The band gaps of crystals with the antifluorite structure

The band gaps of 7 crystals with the antifluorite structure are shown below. They were computed with the unnamed code at the PBE+D4 level. The mean atomic mass was not computed in the calculations. It is derived from the formula. Band gaps calculated with PBE+D4 are usually smaller than measured ones.

```
crystal  band gap (eV)  mean atomic mass (u)
Be2C               1.2                 10.01
Na2O               1.9                 20.66
K2S                2.4                 36.75
Li2Te              2.5                 47.16
Na2S               2.5                 26.01
Li2Se              3.0                 30.95
Li2O               5.0                  9.96
```

The band gap does not follow the mean atomic mass in any clear way here. The table holds 3 crystals that contain lithium. The mean band gap is 3.5 eV for these and 2.0 eV for the rest.